## The maximum atomic spin moment and gap between filled and empty levels of point defects in crystals that contain lanthanum

For 11 point defects in crystals that contain lanthanum we have calculated the maximum atomic spin moment and gap between filled and empty levels with HSE06, using the unnamed plane-wave code, and the results are collected in the following table. The crystal structures had been relaxed beforehand with another method, r2SCAN.

```
crystal,crystal structure,defect,max. spin moment of an atom (μB),gap between filled and empty levels (eV)
LiLa2FeO6,R-3,"Fe-on-Li antisite, cell of 40 atoms",3.30,1.206
La2MgMnO6,R-3,"Ca-doped, cell of 40 atoms",2.72,3.712
Ba2LaRuO6,P-1,"Co-doped, cell of 40 atoms",1.95,1.571
LaNbO4,I4_1/a,"Re-doped, cell of 48 atoms",0.98,2.437
La2Ti2O7,Cmc2_1,"V-doped, cell of 44 atoms",0.71,3.163
LaClO,P4/nmm,"S-doped, cell of 48 atoms",0.70,1.775
LaAlO3,R-3c,25% Ru,0.69,1.845
Ba2LaNbO6,I4/m,"Ba-on-La antisite, cell of 40 atoms",0.22,0.000
La2O3,P-3m1,"Pb-doped, cell of 45 atoms",0.17,1.205
LaYO3,R32,"Ba-doped, cell of 30 atoms",0.17,0.000
LaY3O6,P3m1,"Zr-doped, cell of 40 atoms",0.15,0.000
```

The maximum atomic spin moment spans a range from 0.15 μB for Zr-doped LaY3O6 up to 3.30 μB for the Fe-on-Li antisite in LiLa2FeO6. On the whole, the gap between filled and empty levels is larger where the maximum atomic spin moment is larger. This is a tendency, not a strict law. The tendency does not hold for the Fe-on-Li antisite in LiLa2FeO6 and V-doped La2Ti2O7. Here the crystal with the larger maximum atomic spin moment, the Fe-on-Li antisite in LiLa2FeO6 (3.30 μB against 0.71 μB), has the smaller gap between filled and empty levels: 1.206 eV against 3.163 eV.